Calculated Young's modulus and bulk modulus of crystals that contain palladium

The table lists the Young's modulus and bulk modulus of 18 crystals that contain palladium, calculated with SevenNet-0 in SevenNet. The mean atomic mass is not a result of the calculations. It follows from the formula.

```
crystal        structure  Young's modulus (GPa)  mean atomic mass (u)  bulk modulus (GPa)
CoNi3Pd4            R-3m                  139.6                 82.59              159.91
CoNiPd2            P-6m2                  131.4                 82.62              156.35
Fe2CoNi4Pd          Pmmm                  129.8                 63.98              161.63
Ti2TaPd3Si2Ge         Pm                  109.0                 80.53              162.57
Mn5Pd3Pt2           P2/m                  100.6                 98.41              156.26
CoNi2PdSi2Ge2         Pm                   92.3                 60.52              137.23
Ti2PdRuGe4            Pm                   91.8                 74.22              136.55
HfPd5              F-43m                   89.0                118.43              149.99
Co2Ni3Pd3Ge8          Pm                   74.3                 74.64              130.50
NiPdSiGe          P2_1/m                   73.2                 66.46              138.37
Pd2SiGe           P2_1/m                   59.4                 78.39              117.79
Co2PdSi6           P-3m1                   58.0                 43.64              159.54
NiPd2PtGe4            Pm                   56.6                 94.64              123.83
AuPd5Sn2            Amm2                   47.5                120.81              133.34
La2GaPd2As          Imm2                   45.7                105.88               77.25
In2Pd3Ge            R-3m                   44.0                103.59              121.73
Ag2PdSn               Pm                   39.9                110.22               77.92
LiY3Zn2Pd2          R-3m                   23.1                 77.16               57.93
```

A higher Young's modulus mostly goes with a higher bulk modulus. CoNi2PdSi2Ge2 and Co2PdSi6 do not follow this: CoNi2PdSi2Ge2 has the higher Young's modulus (92.3 GPa against 58.0 GPa), but its bulk modulus is lower (137.23 GPa against 159.54 GPa). Pd2SiGe and AuPd5Sn2 also depart from the trend. The Young's modulus of Pd2SiGe is higher, 59.4 GPa compared with 47.5 GPa, but its bulk modulus of 117.79 GPa is lower than the 133.34 GPa of AuPd5Sn2. Ti2TaPd3Si2Ge has the highest bulk modulus in the table (162.57 GPa), and LiY3Zn2Pd2 has the lowest bulk modulus (57.93 GPa).